Calculated density, volume per atom and Debye temperature for crystals of space group I-42m

We ran r2SCAN+rVV10 calculations in the unnamed plane-wave code for 7 crystals of space group I-42m, and the table shows the resulting density, volume per atom and Debye temperature.

| crystal | density (g/cm³) | volume per atom (Å³) | elastic Debye temperature (K) |
|---|---|---|---|
| GaInCu2Se4 | 5.71 | 22.80 | 255 |
| Be3HgO4 | 6.79 | 8.91 | 554 |
| Be3CdO4 | 4.87 | 8.67 | 670 |
| CaBe3O4 | 3.16 | 8.60 | 736 |
| Be3CoO4 | 3.94 | 7.90 | 868 |
| ZnBe3O4 | 4.12 | 7.88 | 878 |
| MgBe3O4 | 3.03 | 7.89 | 986 |

There is a general trend in the table for the Debye temperature to be lower where the volume per atom is larger. An example that goes the other way: the volume per atom of MgBe3O4 (7.89 Å³) is larger than that of ZnBe3O4 (7.88 Å³), and still MgBe3O4 has a higher Debye temperature, 986 K compared with 878 K. If you sort by Debye temperature, MgBe3O4 comes out on top with 986 K, while GaInCu2Se4 sits at the bottom with 255 K.